## Values of density of states near the Fermi level, density and volume per atom for crystals that contain antimony

Values of density of states near the Fermi level, density and volume per atom are given for 13 crystals that contain antimony. They were obtained from PBE calculations run in VASP 6.6.1. The column of mean atomic mass is obtained directly from the composition.

| crystal | mean atomic mass (u) | DOS within 0.2 eV of the Fermi level (states/eV per atom) | density (g/cm³) | volume per atom (Å³) |
|---|---|---|---|---|
| Au6SnSb (Pmm2) | 177.79 | 0.324 | 14.564 | 20.3 |
| Hf3Sb (P6_3/mmc) | 164.31 | 1.203 | 12.648 | 21.6 |
| InCoAu2Sb (P3m1) | 137.89 | 0.953 | 10.650 | 21.5 |
| InSb (P4/mmm) | 118.29 | 0.521 | 6.980 | 28.1 |
| LiAgSnSb2 (P-4m2) | 95.41 | 0.167 | 5.561 | 28.5 |
| AuSn2SbS5 (P3m1) | 79.61 | 0.510 | 5.367 | 24.6 |
| Zn2CdSbP (P4mm) | 79.18 | 0.365 | 5.578 | 23.6 |
| NaSb (NiAs type) | 72.38 | 0.529 | 4.105 | 29.3 |
| AlInSbN (Pmm2) | 69.39 | 0.308 | 5.430 | 21.2 |
| GaIn2SbN4 (Cm) | 59.64 | 0.104 | 6.375 | 15.5 |
| SrDyCdSbO6 (F-43m) | 58.03 | 0.547 | 6.642 | 14.5 |
| Al3Sb2N (P3m1) | 56.41 | 0.237 | 4.078 | 23.0 |
| Sr2VSbO6 (Pm) | 44.39 | 0.170 | 4.518 | 16.3 |

- The table shows a broad positive relation between density and mean atomic mass: a higher density usually accompanies a higher mean atomic mass.
- A deviation: SrDyCdSbO6 has density 6.642 g/cm³ and mean atomic mass 58.03 u, while AuSn2SbS5 has density 5.367 g/cm³ and mean atomic mass 79.61 u. Although the density of SrDyCdSbO6 is higher, its mean atomic mass is lower.
- The lower density of AuSn2SbS5 compared with SrDyCdSbO6, in spite of heavier atoms, is due to the room the atoms take up. The volume per atom is 24.6 Å³ in AuSn2SbS5 and 14.5 Å³ in SrDyCdSbO6.
- Within the table, the 3 crystals that contain gold show a mean density of 10.194 g/cm³, compared with 6.192 g/cm³ for those that do not.

These results do not establish that every crystal listed can be made. Some of the crystals exist only on paper.